# Calculated elastic constant C13 and maximum zone-centre phonon frequency without LO shift of crystals of space group P6_3/mmc

This table collects calculated elastic constant C13 and maximum zone-centre phonon frequency without LO shift for 8 crystals of space group P6_3/mmc. The calculations were carried out in the unnamed plane-wave code with PBEsol.

\begin{tabular}{lrr}
\hline
crystal & C13 (GPa) & max. phonon at Γ, no LO shift (cm⁻¹) \\
\hline
NaCuSi & 25.2 & 351.8 \\
Al3Rh & 48.1 & 386.9 \\
Ba2Mn2As2O & 29.9 & 394.0 \\
MgHfSi & 67.6 & 399.6 \\
MnAl2Si & 57.6 & 410.7 \\
Ti2InB & 54.0 & 603.6 \\
V2AlN & 128.2 & 630.7 \\
GaCuO2 & 108.2 & 748.5 \\
\hline
\end{tabular}

Looking at the maximum zone-centre phonon frequency without LO shift, the two ends of the range are GaCuO2 at 748.5 cm⁻¹ and NaCuSi at 351.8 cm⁻¹. Crystals whose elastic constant C13 is higher mostly turn out to have a higher maximum zone-centre phonon frequency without LO shift as well. MgHfSi goes against this. Its elastic constant C13 is higher than that of Ti2InB (67.6 GPa against 54.0 GPa), yet its maximum zone-centre phonon frequency without LO shift is lower (399.6 cm⁻¹ against 603.6 cm⁻¹). If the table is split into the 3 crystals that contain silicon and the remainder, the mean maximum zone-centre phonon frequency without LO shift is 387.4 cm⁻¹ for the first group and 552.7 cm⁻¹ for the second.